The table listed the minimum direct gap, volume per atom and density of 7 crystals that contain rubidium, calculated with PBE+D3(BJ) in CP2K 2026.2. The column of mean atomic masses was obtained from the formulas, not from the calculations.

```
crystal,structure,minimum direct gap (eV),volume per atom (Å³),mean atomic mass (u),density (g/cm³)
CsRbBr2,P4/mmm,4.106,37.95,94.55,4.138
RbAgI2,P-3m1,2.230,36.82,111.78,5.042
RbCl,CsCl type,5.039,30.39,60.46,3.303
Rb2S,antifluorite,2.458,38.48,67.67,2.920
RbAgBr2,P-3m1,2.170,31.11,88.29,4.712
RbBr,rock salt,4.249,41.30,82.69,3.325
RbBiO2,R-3m,1.569,18.97,81.61,7.144
```

The table showed a tendency for crystals of larger minimum direct gap to have a lower density. The tendency did not hold for RbBr and Rb2S. With a larger minimum direct gap (4.249 eV against 2.458 eV), RbBr nevertheless had the higher density of the two (3.325 g/cm³ against 2.920 g/cm³).